Calculated maximum shift of a host atom and defect formation energy of point defects in crystals that contain gallium

For 9 point defects in crystals that contain gallium, maximum shift of a host atom and defect formation energy were calculated with VASP at the PBE level, and the results are collected below.

| crystal | crystal structure | defect | max. shift of a host atom (Å) | defect formation energy (eV) |
|---|---|---|---|---|
| Ga5InP6 | Cm | Ga vacancy (site 4 of 5), cell of 23 atoms | 0.383 | 4.0 |
| GaIn4AsP4 | R3m | As-on-P antisite (site 1 of 4), cell of 30 atoms | 0.077 | 0.1 |
| GaN | rock salt | N interstitial, cell of 33 atoms | 0.637 | 3.2 |
| AlGa3AsN3 | P3m1 | N vacancy (site 3 of 3), cell of 31 atoms | 0.945 | 1.1 |
| Mg2Al3GaO8 | C2/m | H interstitial, cell of 29 atoms | 0.360 | 3.2 |
| AlGaIn2O6 | P-6m2 | In interstitial, cell of 31 atoms | 2.338 | 5.7 |
| Al3Ga3As5N | Pmm2 | Ga vacancy (site 1 of 3), cell of 23 atoms | 0.346 | 3.2 |
| AlGaO3 | R32 | O vacancy (site 2 of 2), cell of 39 atoms | 0.341 | 4.7 |
| AlGa3InN5 | Cm | Ga vacancy (site 3 of 3), cell of 29 atoms | 0.238 | 6.9 |

No clear connection between maximum shift of a host atom and defect formation energy appears in these results.